This table lists the transverse speed of sound, density of states near the Fermi level and basal-plane product of resistivity and mean free path of 8 crystals of space group I4/mmm, calculated with PBEsol in the unnamed plane-wave code.

| crystal | transverse speed of sound (km/s) | DOS within 0.2 eV of the Fermi level (states/eV per atom) | basal-plane product of resistivity and mean free path (×10⁻¹⁶ Ω m²) |
|---|---|---|---|
| MoSi2 | 5.481 | 0.09 | 58.857 |
| TaW2 | 2.623 | 0.38 | 9.191 |
| Al4Pt | 2.748 | 0.38 | 7.774 |
| Ti3Ru2 | 3.609 | 0.49 | 10.162 |
| ZrCo2Si2 | 4.213 | 0.51 | 16.283 |
| Sc2AlC2 | 5.253 | 0.51 | 11.717 |
| Zr2VN3 | 4.518 | 0.54 | 6.058 |
| NiAgRh2 | 2.578 | 1.46 | 5.354 |

Values of the basal-plane product of resistivity and mean free path lie between 5.354 ×10⁻¹⁶ Ω m², for NiAgRh2, and 58.857 ×10⁻¹⁶ Ω m², for MoSi2. A higher transverse speed of sound goes, for most of the crystals, with a larger basal-plane product of resistivity and mean free path. Zr2VN3 and TaW2 run against the tendency: with a transverse speed of sound of 4.518 km/s against 2.623 km/s, Zr2VN3 has the higher transverse speed of sound, whereas its basal-plane product of resistivity and mean free path, 6.058 ×10⁻¹⁶ Ω m² against 9.191 ×10⁻¹⁶ Ω m², is smaller.